Calculated maximum shift of a host atom and defect formation energy of gallium interstitials in crystals that contain antimony

This table covers 6 gallium interstitials in crystals that contain antimony. For each, it gives the maximum shift of a host atom and defect formation energy. We calculated them with PET-MAD-S 1.6 in UPET.

```
crystal       crystal structure                             defect  max. shift of a host atom (Å)  defect formation energy (eV)
Ga4In2Sb3As3               P3m1  Ga interstitial, cell of 37 atoms                           2.62                          1.52
AlGa2InSb4                   Cm  Ga interstitial, cell of 33 atoms                           0.16                          1.55
AlGa5Sb5As                 Pmm2  Ga interstitial, cell of 25 atoms                           0.11                          1.82
Al4GaSbAs4                  R3m  Ga interstitial, cell of 41 atoms                           0.15                          1.85
Ga3Sb2P                    P3m1  Ga interstitial, cell of 25 atoms                           0.15                          2.09
GaSb                zinc blende  Ga interstitial, cell of 33 atoms                           0.08                          2.24
```

In most cases, a higher defect formation energy comes with a smaller maximum shift of a host atom. An exception is the Ga interstitial in Ga3Sb2P. Its defect formation energy of 2.09 eV is higher than the 1.82 eV of the Ga interstitial in AlGa5Sb5As. Its maximum shift of a host atom of 0.15 Å is larger than the 0.11 Å of the Ga interstitial in AlGa5Sb5As. The defect energies assume neutral defects. Atoms are exchanged with the pure elements.